Calculated formation energy, mean nearest-neighbour distance and density of crystals of three elements

Calculated with PBEsol in VASP, the formation energy, mean nearest-neighbour distance and density of 8 crystals of three elements are collected in the table below. The column for mean atomic mass follows from each formula and is not an output of the calculations.

| crystal | structure | mean atomic mass (u) | formation energy (eV/atom) | mean nearest-neighbour distance (Å) | density (g/cm³) |
|---|---|---|---|---|---|
| Mo3Si5Ge | Cm | 56 | -0.5308 | 2.59 | 6.8 |
| NiCuAg | Cmcm | 77 | 0.1505 | 2.53 | 10.0 |
| Sc2Fe17C3 | R-3m | 49 | -0.0927 | 2.02 | 7.3 |
| Ta3SbSe10 | P4mm | 104 | -0.0575 | 2.44 | 4.0 |
| AlAgSn | I4mm | 85 | 0.0503 | 2.86 | 7.1 |
| BaGaAg2 | R-3m | 106 | -0.2414 | 2.85 | 6.8 |
| ZrSi4Ge5 | Imm2 | 57 | 0.1688 | 2.42 | 4.1 |
| Zr3AlN | Pm-3m | 63 | -0.9827 | 2.39 | 6.0 |

Sorting by mean atomic mass does not bring the densities into any recognisable pattern. Of the crystals in the table, 3 contain silver. Their mean density is 8.0 g/cm³, compared with 5.6 g/cm³ for the remainder. For Mo3Si5Ge and ZrSi4Ge5, mean atomic mass is almost identical at 56 u and 57 u, whereas density differs clearly, at 6.8 g/cm³ and 4.1 g/cm³.